For 7 single layers, the following table gives the in-plane Young's modulus and mean nearest-neighbour distance as calculated with PBE in SIESTA.

| crystal | in-plane Young's modulus (N/m) | mean nearest-neighbour distance (Å) |
|---|---|---|
| SnPbI4 | 14.35 | 3.2498 |
| AlN | 111.96 | 1.8166 |
| MoSeS | 112.65 | 2.4749 |
| PbBr2 | 13.84 | 3.0928 |
| MoTe2 | 75.09 | 2.7704 |
| SnSe2 | 56.79 | 2.7767 |
| GaTe | 53.41 | 2.6048 |

The mean nearest-neighbour distance ranges from 1.8166 Å for AlN up to 3.2498 Å for SnPbI4. As a rule of thumb, the mean nearest-neighbour distance tends to be smaller where the in-plane Young's modulus is higher. There are exceptions.

Not every crystal fits, though. SnPbI4 has a higher in-plane Young's modulus than PbBr2 (14.35 N/m against 13.84 N/m), yet a larger mean nearest-neighbour distance (3.2498 Å against 3.0928 Å). The in-plane Young's modulus of AlN, 111.96 N/m, is very close to that of MoSeS, 112.65 N/m. Their mean nearest-neighbour distance is not: 1.8166 Å for AlN and 2.4749 Å for MoSeS.